The rows hold 6 point defects in crystals that contain hydrogen. Their defect formation energy, outward shift of the neighbours, gap between filled and empty levels and maximum shift of a host atom are calculated values, obtained with r2SCAN+D3(BJ) in VASP.

| crystal | crystal structure | defect | defect formation energy (eV) | mean outward shift of neighbours (Å) | gap between filled and empty levels (eV) | max. shift of a host atom (Å) |
|---|---|---|---|---|---|---|
| BaP2H4O4 | Ccce | Ba vacancy, cell of 43 atoms | 12.1 | 0.43 | 0.0 | 0.55 |
| Mg2H2O3 | P-3m1 | H vacancy, cell of 27 atoms | 2.8 | 0.08 | 0.7 | 0.30 |
| CdH2O2 | P-3m1 | H vacancy, cell of 29 atoms | 2.8 | -0.02 | 0.8 | 0.20 |
| H6C6Br3N | P2_1/m | C vacancy (site 6 of 6), cell of 31 atoms | 4.1 | -0.71 | 0.7 | 0.93 |
| ZnCdH4O4 | P2/m | O vacancy (3-fold site), cell of 29 atoms | 3.4 | -0.90 | 3.4 | 1.00 |
| As3H5O10 | P-1 | O vacancy (site 2 of 5), cell of 35 atoms | 2.9 | -0.95 | 4.3 | 0.97 |

The Ba vacancy in BaP2H4O4 has the largest outward shift of the neighbours in the table, 0.43 Å. The O vacancy in As3H5O10 has the smallest outward shift of the neighbours, -0.95 Å. Sort the rows by outward shift of the neighbours, and the gap between filled and empty levels mostly falls. Exceptions exist. Take the H vacancy in CdH2O2: its outward shift of the neighbours, -0.02 Å, is larger than that of the C vacancy in H6C6Br3N, -0.71 Å. Yet its gap between filled and empty levels, 0.8 eV, is larger than that of the C vacancy in H6C6Br3N, 0.7 eV.